Fermi velocity, volume per atom and maximum zone-centre phonon frequency without LO shift across crystals of space group Cmmm

Ran 6 crystals of space group Cmmm in SIESTA 5.4.2 with WC. The table lists the resulting Fermi velocity, volume per atom and maximum zone-centre phonon frequency without LO shift.

| crystal | mean Fermi velocity (×10⁵ m/s) | volume per atom (Å³) | max. phonon at Γ, no LO shift (cm⁻¹) |
|---|---|---|---|
| ZrSi | 4.6 | 17.73 | 329.65 |
| HfSi | 5.1 | 17.17 | 317.91 |
| Ta3Nb | 4.6 | 17.75 | 164.87 |
| WMo | 7.8 | 15.69 | 253.95 |
| NbMo3 | 7.2 | 15.98 | 263.38 |
| NbSi | 7.0 | 15.59 | 406.86 |

The volume per atom of Ta3Nb is the largest here, 17.75 Å³. That of NbSi is the smallest, 15.59 Å³. Crystals with a larger volume per atom mostly have a lower Fermi velocity. Not without exceptions. Not all pairs follow. For WMo, volume per atom is 15.69 Å³ and Fermi velocity is 7.8 ×10⁵ m/s. For NbSi, volume per atom is 15.59 Å³ and Fermi velocity is 7.0 ×10⁵ m/s. So the larger volume per atom comes with the higher Fermi velocity here.